This page collects calculated density and elastic constant C33 for 16 crystals that contain ruthenium. The calculations used PET-OMat-S in UPET.

```
crystal     structure  density (g/cm³)  C33 (GPa)
NiRu11          P-6m2           11.931      556.7
CoRuO3            R3c            6.552      227.7
CoRu6Mo3         P3m1           11.180      442.8
CoPdRu2        P4/mmm           11.424      314.7
Co5Ru3          P-6m2           10.146      398.3
ZrNiRuSi2       I-4m2            6.935      293.6
CoCuRu2         P-6m2           10.603      367.6
Pt3Ru3W2        P-6m2           17.567      555.6
FeCo3Ni3Ru      P-4m2            9.316      248.2
RuMoSi3Ge        P4mm            7.035      352.7
Cu4Ru            R-3m            9.532      269.3
NbRuCN            R3m            8.362      217.3
Ru4Ge3Pb           R3           10.849      224.8
Ru6SiGe2          P-6           10.052      323.7
PtRu7          P4/mmm           12.940      468.6
Co2IrRu        P4/mmm           13.775      357.1
```

Of all entries, NiRu11 has the highest elastic constant C33, 556.7 GPa. NbRuCN has the lowest one, 217.3 GPa. In this table, elastic constant C33 and density tend to rise together. RuMoSi3Ge and Ru4Ge3Pb go against this tendency. RuMoSi3Ge has the higher elastic constant C33 (352.7 GPa against 224.8 GPa), but its density is lower (7.035 g/cm³ against 10.849 g/cm³).